## Formation energy, mean nearest-neighbour distance and density for a set of crystals that contain zirconium

The following table collects calculated values of the formation energy, mean nearest-neighbour distance and density for 14 crystals that contain zirconium. Each value was obtained with SevenNet-0, as implemented in SevenNet.

<table>
<tr><th>crystal</th><th>structure</th><th>formation energy (eV/atom)</th><th>mean nearest-neighbour distance (Å)</th><th>density (g/cm³)</th></tr>
<tr><td>Zr2HfSi3O12</td><td>P2</td><td>-3.009</td><td>1.7253</td><td>3.57</td></tr>
<tr><td>ZrTi2O6</td><td>C222</td><td>-3.056</td><td>1.8405</td><td>2.37</td></tr>
<tr><td>ZrTi2SiO8</td><td>P-1</td><td>-2.945</td><td>1.8806</td><td>4.47</td></tr>
<tr><td>ZrTiO4</td><td>I4_1/a</td><td>-3.216</td><td>1.9113</td><td>5.09</td></tr>
<tr><td>ZrGeSn2O8</td><td>I-4</td><td>-2.013</td><td>1.9571</td><td>6.46</td></tr>
<tr><td>Zr2HfGeO8</td><td>P-42m</td><td>-2.993</td><td>1.9692</td><td>6.99</td></tr>
<tr><td>BaZrTi2O7</td><td>Imma</td><td>-3.034</td><td>2.0370</td><td>5.18</td></tr>
<tr><td>ZrTaO4</td><td>I4_1md</td><td>-2.971</td><td>2.0520</td><td>7.32</td></tr>
<tr><td>Sr2ZrTiO6</td><td>P4mm</td><td>-3.186</td><td>2.1196</td><td>4.97</td></tr>
<tr><td>ZrHf6MoN4</td><td>Imm2</td><td>-1.135</td><td>2.2042</td><td>11.93</td></tr>
<tr><td>EuZrS2F2</td><td>P4mm</td><td>-2.542</td><td>2.5100</td><td>5.94</td></tr>
<tr><td>ZrHfS4</td><td>Cmmm</td><td>-1.446</td><td>2.5414</td><td>4.73</td></tr>
<tr><td>ZrFe2</td><td>cubic Laves</td><td>-0.339</td><td>2.6358</td><td>7.69</td></tr>
<tr><td>ZrNi</td><td>Cmcm</td><td>-0.430</td><td>2.6365</td><td>7.41</td></tr>
</table>

The formation energy ranges from -3.216 eV/atom for ZrTiO4 to -0.339 eV/atom for ZrFe2. Where the formation energy is higher, the mean nearest-neighbour distance is mostly larger too. ZrTi2SiO8 and Sr2ZrTiO6 run against this tendency. ZrTi2SiO8 has the higher formation energy (-2.945 eV/atom against -3.186 eV/atom), yet its mean nearest-neighbour distance is smaller (1.8806 Å against 2.1196 Å). The 9 crystals that contain oxygen have a mean formation energy of -2.936 eV/atom. For the others, the mean is -1.178 eV/atom.